The minimum direct gap, electron affinity and ionisation energy of films that contain selenium

For 10 films that contain selenium, the minimum direct gap, electron affinity and ionisation energy were calculated with WC using GPAW 26.7.0, and the results are collected in the table below. The crystal structures used in these calculations had previously been relaxed with PBEsol.

```
crystal,crystal structure,film,minimum direct gap (eV),electron affinity (eV),ionisation energy (eV)
HfTiSe4(010),Pc,19.4 Å,0.5,5.4,5.69
Hf5Se2O8(100),–,"12 Å, Se at the surface",0.3,5.1,5.32
HgSe(110),–,"9 Å, Se at the surface",0.6,4.7,5.29
Si6SeO11(10-11),–,"14 Å, Se at the surface",1.3,4.5,5.74
Bi2Se3(100),Pnma,11.7 Å,1.0,4.4,5.28
Ga2HgSe2(010),–,"9 Å, Se at the surface",0.8,4.2,4.98
MgZnSe2(11-20),R3m,8.2 Å,2.3,3.7,6.01
Pb2SeS(110),P4/mmm,12.0 Å,0.9,3.5,4.41
Sb4Te3Se3(010),C2/m,4.1 Å,1.4,3.3,4.63
ZnSe(10-10),wurtzite,3.4 Å,2.5,3.2,5.69
```

A tendency can be observed for the minimum direct gap to be smaller in crystals whose electron affinity is larger, though not without exceptions. Compared with Ga2HgSe2(010), Si6SeO11(10-11) has the larger electron affinity (4.5 eV against 4.2 eV) and nevertheless the larger minimum direct gap (1.3 eV against 0.8 eV), contrary to the tendency. Among these crystals, the electron affinity is largest for HfTiSe4(010) (5.4 eV) and smallest for ZnSe(10-10) (3.2 eV).